Shown below are 9 crystals of three elements with their bulk modulus, band gap and cohesive energy. All values were calculated with LDA using the unnamed code.

| crystal | bulk modulus (GPa) | band gap (eV) | cohesive energy (eV/atom) |
|---|---|---|---|
| ZrSiS (P4/nmm) | 148 | 0.00 | 6.9 |
| In3SbTe2 (Immm) | 56 | 0.00 | 3.5 |
| CsHgBr3 (cubic perovskite) | 35 | 0.00 | 2.6 |
| LiGeN (P6_3mc) | 77 | 1.51 | 4.6 |
| NaNbO3 (Pm-3m) | 206 | 1.67 | 7.0 |
| TiOF2 (P4_2/mmc) | 157 | 2.04 | 6.8 |
| RbCdF3 (cubic perovskite) | 75 | 2.96 | 4.1 |
| CsCdF3 (cubic perovskite) | 76 | 3.21 | 4.1 |
| MgO2H2 (P-3m1) | 69 | 4.66 | 4.9 |

As a rule, the crystals with the higher cohesive energy are also those whose bulk modulus is higher. One counterexample is MgO2H2, whose cohesive energy of 4.9 eV/atom is higher than that of CsCdF3 (4.1 eV/atom), although its bulk modulus, 69 GPa, is lower than the 76 GPa of CsCdF3. Of the crystals in the table, NaNbO3 has the highest cohesive energy at 7.0 eV/atom, and CsHgBr3 has the lowest, at 2.6 eV/atom.